VASP 6.6.1 calculations at the LAK level gave the net spin moments per atom of the 9 crystals that contain yttrium listed here. Before these calculations, each structure was relaxed with PBE. Mean atomic masses are taken from the formula and were not calculated.

```
crystal   structure  net moment per atom (μB)  mean atomic mass (u)
YFeBiO       P4/nmm                      0.73                 92.43
GdY2Fe9         R3m                      2.23                 69.81
YFe3           R-3m                      1.57                 64.11
Y2AlRuO6      Fm-3m                      0.10                 40.19
YTiO3          R-3c                      0.20                 36.95
YTiO3          P3m1                      0.20                 36.95
Y2NiSiO6     P4/mmm                      0.19                 36.06
Y2AlFeO6      Fm-3m                      0.10                 35.66
Y2TiAlO6      Fm-3m                      0.08                 34.87
```

GdY2Fe9 has the largest net spin moment per atom in the table (2.23 μB), and Y2TiAlO6 has the smallest (0.08 μB). Crystals with a larger net spin moment per atom mostly have a higher mean atomic mass. YTiO3 (R-3c) runs against this: its net spin moment per atom is larger than that of Y2AlRuO6 (0.20 μB against 0.10 μB), but its mean atomic mass is lower (36.95 u against 40.19 u). The net spin moment per atom averages 1.16 μB over the 4 crystals that contain iron and 0.15 μB over all others.